### Crystals that contain lanthanum: minimum direct gaps

The table below lists the minimum direct gaps of 9 crystals that contain lanthanum, as calculated with WC in PySCF 2.15.1. Before the calculations, the structures were relaxed with PBEsol. The mean atomic mass is obtained from the formula, not from the computational results.

| crystal | structure | mean atomic mass (u) | minimum direct gap (eV) |
|---|---|---|---|
| LaPtSb | half-Heusler | 151.92 | 0.4 |
| LaNiSb | half-Heusler | 106.45 | 0.8 |
| KLaSn2O6 | P4/mmm | 51.14 | 1.8 |
| La8Te3SO8 | P4/mmm | 82.71 | 1.9 |
| LaIn2SbO6 | P-3m1 | 58.63 | 2.2 |
| LaNbO4 | Cmmm | 49.30 | 2.4 |
| La2ScAlO6 | P4/mmm | 44.58 | 2.8 |
| LaAlO3 | R-3c | 42.78 | 3.9 |
| LaScSi2O7 | C2 | 32.00 | 4.9 |

The extremes of the minimum direct gap in this set are LaScSi2O7, at 4.9 eV, and LaPtSb, at 0.4 eV, the former being the largest and the latter the smallest. As a rule, those crystals whose mean atomic mass is higher have a minimum direct gap that is smaller. An exception is La8Te3SO8 compared with KLaSn2O6. Its mean atomic mass is higher: 82.71 u versus 51.14 u. Its minimum direct gap is larger: 1.9 eV versus 1.8 eV. The calculations say nothing about whether all of these crystals can be prepared, and some of them have so far existed only on paper.